This entry collects gap between filled and empty levels, defect formation energy, outward shift of the neighbours and maximum shift of a host atom for 9 point defects in crystals that contain selenium. The values come from PBEsol calculations carried out in VASP 6.6.1.

| crystal | crystal structure | defect | gap between filled and empty levels (eV) | defect formation energy (eV) | mean outward shift of neighbours (Å) | max. shift of a host atom (Å) |
|---|---|---|---|---|---|---|
| Sn4Pb2Te3Se3 | P2/m | Te-on-Pb antisite (next to 2 Se and 4 Te), cell of 24 atoms | 0.000 | 1.4 | 0.0 | 0.255 |
| Zn3Hg3TeSe5 | P3m1 | Se-on-Hg antisite (next to 4 Se), cell of 36 atoms | 0.051 | 1.4 | 0.0 | 1.022 |
| Cd5Te2SeS2 | R3m | Se-on-S antisite (site 1 of 2), cell of 30 atoms | 0.000 | 0.0 | 0.1 | 0.101 |
| GeSnSeS | R3m | Ge vacancy, cell of 27 atoms | 0.000 | 0.5 | 0.1 | 0.199 |
| ZnCu2SiSe4 | I-4 | Cu-on-Si antisite, cell of 32 atoms | 0.000 | 1.3 | 0.0 | 0.096 |
| ScBiTe2Se | – | Se-on-Te antisite (next to 2 Bi and 1 Sc), sheet, cell of 20 atoms | 0.700 | −0.4 | 0.0 | 0.087 |
| Zn2TeSe | P-4m2 | Se-on-Te antisite, cell of 32 atoms | 0.892 | −0.6 | −0.1 | 0.131 |
| ZrHfSe4 | – | Zr-on-Hf antisite, sheet, cell of 36 atoms | 0.311 | 0.0 | 0.0 | 0.021 |
| BiSb3Te5Se | – | Sb vacancy (site 3 of 3), sheet, cell of 19 atoms | 0.000 | 1.5 | −0.5 | 2.392 |

As a rule, though not always, a higher defect formation energy comes with a larger maximum shift of a host atom. The Zr-on-Hf antisite in ZrHfSe4 does not follow this pattern: its defect formation energy is higher than that of the Se-on-Te antisite in Zn2TeSe (0.0 eV against −0.6 eV), yet its maximum shift of a host atom is smaller (0.021 Å against 0.131 Å). The largest maximum shift of a host atom here belongs to the Sb vacancy in BiSb3Te5Se (2.392 Å), and the smallest to the Zr-on-Hf antisite in ZrHfSe4 (0.021 Å).

All defects are taken as neutral. Their energies refer to exchange of atoms with the pure elements.